For 14 aluminium-doped crystals, we calculated the maximum gap near the Fermi level and change in volume per atom with PBE in Quantum ESPRESSO, and the results are gathered in the table below.

| crystal | crystal structure | defect | max. gap near the Fermi level (eV) | change in volume (%) |
|---|---|---|---|---|
| SnPb2O4 | P4_2/mbc | Al-doped, cell of 28 atoms | 2.20 | -4.01 |
| SnS2 | Fd-3m | Al-doped, cell of 24 atoms | 1.06 | -2.62 |
| Ga2O3 | R-3c | Al-doped, cell of 40 atoms | 2.57 | -0.82 |
| Ga3InN4 | P3m1 | Al-doped, cell of 32 atoms | 0.67 | -0.57 |
| Mg3Zn2CdO6 | P3m1 | Al-doped, cell of 36 atoms | 0.70 | -0.51 |
| MgZn4O5 | Cm | Al-doped, cell of 30 atoms | 1.20 | -0.19 |
| HfGeO4 | Cmmm | Al-doped, cell of 24 atoms | 1.98 | -0.03 |
| ZnSiN2 | R3m | Al-doped, −1.6% biaxial strain in the (0001) plane, cell of 28 atoms | 1.03 | 0.29 |
| Y2Si3N4O3 | P-42_1m | Al-doped, cell of 48 atoms | 2.99 | 1.27 |
| Zn3CdS4 | P-43m | Al-doped, cell of 32 atoms | 1.63 | 1.59 |
| MgSiO3 | Imm2 | Al-doped, cell of 30 atoms | 4.36 | 1.76 |
| Si3Ge3N8 | R-3m | Al-doped, cell of 28 atoms | 1.84 | 1.76 |
| SiO2 | C2 | Al-doped, cell of 24 atoms | 5.40 | 3.86 |
| B3PN2 | Cm | Al-doped, cell of 36 atoms | 0.83 | 4.14 |

Among these crystals, Al-doped SiO2 has the largest maximum gap near the Fermi level, at 5.40 eV, and Al-doped Ga3InN4 the smallest maximum gap near the Fermi level, at 0.67 eV. The maximum gap near the Fermi level does not follow the change in volume per atom in any clear way across this table. If we separate out the 5 crystals that contain silicon, their maximum gap near the Fermi level averages 3.12 eV. For the rest, the average is 1.43 eV.